### Effective electron mass and mean nearest-neighbour distance computed for a set of crystals that contain tantalum

Computed values of the effective electron mass and mean nearest-neighbour distance are given for 10 crystals that contain tantalum. We used PBEsol within VASP 6.6.1.

| crystal | structure | electron mass (mₑ) | mean nearest-neighbour distance (Å) |
|---|---|---|---|
| Ta3SbN4O4 | Cm | 1.58 | 1.949 |
| YTaO4 | C2/m | 1.07 | 1.971 |
| Ta2NiO6 | P4_2/mnm | 1.05 | 1.986 |
| Ta3Al3N8 | Pm | 0.96 | 1.899 |
| Ta3SbO10 | Pmm2 | 0.61 | 1.933 |
| LaTa2AgO7 | I-4m2 | 0.50 | 2.033 |
| Y2TaNbO8 | P-4m2 | 0.47 | 2.009 |
| CsLiTa2O6 | P4/mmm | 0.39 | 2.169 |
| KNaTa2O6 | P4/mmm | 0.39 | 2.148 |
| TaIn2SbO8 | Cm | 0.28 | 1.993 |

The mean nearest-neighbour distance reaches its maximum of 2.169 Å for CsLiTa2O6. Its minimum, 1.899 Å, belongs to Ta3Al3N8. In most cases, the crystals with a larger mean nearest-neighbour distance have a smaller effective electron mass. An exception appears for Ta3SbN4O4 and Ta3Al3N8. Their mean nearest-neighbour distances are 1.949 Å and 1.899 Å, so the mean nearest-neighbour distance of Ta3SbN4O4 is larger. Their effective electron masses are 1.58 mₑ and 0.96 mₑ, so the effective electron mass of Ta3SbN4O4 is larger. Ta2NiO6 and TaIn2SbO8 nearly match in mean nearest-neighbour distance (1.986 Å against 1.993 Å). In effective electron mass they differ clearly (1.05 mₑ against 0.28 mₑ). Such calculations leave open whether each of these crystals can be made. Some are so far known only on paper.